# Defect formation energy and gap between filled and empty levels of point defects in crystals that contain aluminium

Values: defect formation energy and gap between filled and empty levels of 11 point defects in crystals that contain aluminium, obtained from PBEsol calculations run in SIESTA.

| crystal | crystal structure | defect | defect formation energy (eV) | gap between filled and empty levels (eV) |
|---|---|---|---|---|
| ScAl3O6 | P-3m1 | Sc vacancy, cell of 39 atoms | 13.90 | 0.0 |
| AlF3 | R-3c | Al vacancy, cell of 31 atoms | 3.35 | 0.2 |
| Al2GaIn2P5 | I-4m2 | P interstitial, cell of 31 atoms | 3.02 | 0.0 |
| Al3AsP2 | P3m1 | As-on-Al antisite (next to 1 As and 3 P), −1.2% biaxial strain in the (0001) plane, cell of 24 atoms | 2.45 | 0.0 |
| AlIn3As4 | R3m | Al-on-As antisite (site 4 of 4), cell of 32 atoms | 2.15 | 0.0 |
| AlH3 | Pnnm | H vacancy (site 2 of 4), cell of 47 atoms | 1.36 | 0.6 |
| InAlSb2 | Pmn2_1 | In-on-Al antisite, cell of 32 atoms | 0.14 | 0.5 |
| Sc2AlGa2N5 | R-3m | Sc-on-Al antisite, cell of 40 atoms | -1.24 | 0.9 |
| GaAlAs2 | R3m | F interstitial, cell of 29 atoms | -2.77 | 0.0 |
| Sc2AlGaO6 | R3 | Al-on-Ga antisite, cell of 40 atoms | -2.87 | 4.3 |
| Al5InN6 | P3m1 | Al-on-In antisite, cell of 48 atoms | -3.93 | 2.2 |

The 3 crystals that contain scandium average 1.7 eV in gap between filled and empty levels, the others 0.4 eV. Broadly, defect formation energy and gap between filled and empty levels run opposite, so a higher defect formation energy usually means a smaller gap between filled and empty levels. The trend fails for the Al vacancy in AlF3 against the Al-on-As antisite in AlIn3As4. With the higher defect formation energy (3.35 eV against 2.15 eV), the Al vacancy in AlF3 has the larger gap between filled and empty levels (0.2 eV against 0.0 eV).

All defects are neutral. Energies refer to exchange of atoms with the pure elements.